## Calculated band gap, ionisation energy and electron affinity for films that contain arsenic

Using the unnamed code with r2SCAN+D3(BJ)-ATM, we calculated the band gap, ionisation energy and electron affinity for 8 films that contain arsenic. The table shows what came out. Before these calculations, the structures were relaxed with a different method, PBE.

```
crystal,crystal structure,film,band gap (eV),ionisation energy (eV),electron affinity (eV)
In3SbAs2(110),–,"13 Å, Sb at the surface",0.55,4.75,4.202
InAs(110),–,"13 Å, As at the surface",0.78,5.11,4.332
In3As2P(110),–,"13 Å, P at the surface",0.77,5.22,4.445
Ga5As4P(11-20),R3m,8.1 Å,1.38,5.30,3.920
AlInAs2(11-20),R3m,8.4 Å,1.55,5.44,3.884
Ga3As2P(100),Imm2,4.0 Å,1.98,5.59,3.613
Al5GaAs6(10-10),P31m,12.1 Å,1.67,5.61,3.939
Al2Ga3AsP4(11-20),R3m,7.9 Å,1.57,5.71,4.139
```

As a rule of thumb for this table, the band gap is smaller in crystals whose electron affinity is larger. The tendency does not hold everywhere. Compare Al5GaAs6(10-10) and AlInAs2(11-20): the electron affinity is 3.939 eV for Al5GaAs6(10-10) and 3.884 eV for AlInAs2(11-20), while the band gap is 1.67 eV for Al5GaAs6(10-10) and 1.55 eV for AlInAs2(11-20), so the band gap of Al5GaAs6(10-10) is larger.

We find a further case in Al2Ga3AsP4(11-20) and Ga5As4P(11-20). With 4.139 eV, the electron affinity of Al2Ga3AsP4(11-20) is larger than the 3.920 eV of Ga5As4P(11-20), yet the band gap of Al2Ga3AsP4(11-20), 1.57 eV, is larger than that of Ga5As4P(11-20), 1.38 eV. Taking only the 4 crystals that contain indium, we get a mean electron affinity of 4.216 eV. The other crystals give 3.903 eV. Of the crystals in the table, In3As2P(110) has the largest electron affinity, at 4.445 eV, and Ga3As2P(100) has the smallest electron affinity, at 3.613 eV.